Density of states near the Fermi level, mean nearest-neighbour distance and formation energy of crystals that contain hafnium

The table gives calculated values for 10 crystals that contain hafnium. It shows the density of states near the Fermi level, mean nearest-neighbour distance and formation energy. We used LDA in SIESTA 5.4.2 for all of them.

| crystal | DOS within 0.2 eV of the Fermi level (states/eV per atom) | mean nearest-neighbour distance (Å) | formation energy (eV/atom) |
|---|---|---|---|
| Hf2NbMoC4 (Cmm2) | 0.69 | 2.21 | -0.196 |
| Zr3HfN4 (Pm-3m) | 0.31 | 2.26 | -2.411 |
| Zr3HfCN3 (Pm-3m) | 0.27 | 2.27 | -2.086 |
| ZrHfNiP (Pm) | 0.66 | 2.45 | -1.083 |
| HfTi2WSi4 (Pm) | 0.54 | 2.47 | -0.659 |
| HfTi3Si3Ge (Pm) | 0.28 | 2.50 | -0.820 |
| HfTaSi2 (P4/mmm) | 0.53 | 2.57 | -0.352 |
| HfTiSi3Ge (C2) | 0.33 | 2.58 | -0.588 |
| HfCu (CsCl type) | 1.33 | 2.73 | -0.119 |
| HfTiCuSb3 (Pmm2) | 0.63 | 2.79 | -0.339 |

In the table, the formation energy ranges from -2.411 eV/atom for Zr3HfN4 to -0.119 eV/atom for HfCu. So HfCu has the highest formation energy and Zr3HfN4 the lowest formation energy. In most cases, a higher formation energy goes with a higher density of states near the Fermi level. There may be exceptions. An exception is HfTaSi2. Its formation energy is higher than that of ZrHfNiP, at -0.352 eV/atom against -1.083 eV/atom. Its density of states near the Fermi level is lower, though, at 0.53 states/eV per atom against 0.66 states/eV per atom. Of the crystals in the table, 3 contain zirconium. On average, their formation energy is -1.860 eV/atom. For the remaining ones it is -0.439 eV/atom.